# Calculated density, volume per atom and formation energy of crystals of space group P-3m1 that contain sulfur

For 7 crystals of space group P-3m1 that contain sulfur, density, volume per atom and formation energy were calculated with PBEsol using VASP. The results are given below.

| crystal | density (g/cm³) | volume per atom (Å³) | formation energy (eV/atom) |
|---|---|---|---|
| P3Se2S | 4.50 | 17.42 | 0.2291 |
| GaIn2S3 | 5.29 | 20.69 | −0.4434 |
| Nd2S3 | 5.41 | 23.61 | −1.9732 |
| As3Se2S | 5.73 | 20.02 | 0.0901 |
| ZnPb2SeS2 | 7.53 | 22.91 | −0.4668 |
| NiPbS2 | 7.54 | 18.18 | −0.3100 |
| SnPb2Te2S | 7.59 | 29.93 | −0.3894 |

Of all entries, P3Se2S shows the highest formation energy (0.2291 eV/atom) and Nd2S3 the lowest (−1.9732 eV/atom). Volume per atom and formation energy tend to move in opposite directions here. Crystals with a larger volume per atom mostly show a lower formation energy. Compared with ZnPb2SeS2, SnPb2Te2S has a larger volume per atom (29.93 Å³ against 22.91 Å³) but a higher formation energy (−0.3894 eV/atom against −0.4668 eV/atom), contrary to the tendency. Mean formation energy: −0.0492 eV/atom for the 3 crystals that contain selenium, −0.7790 eV/atom for the remaining ones.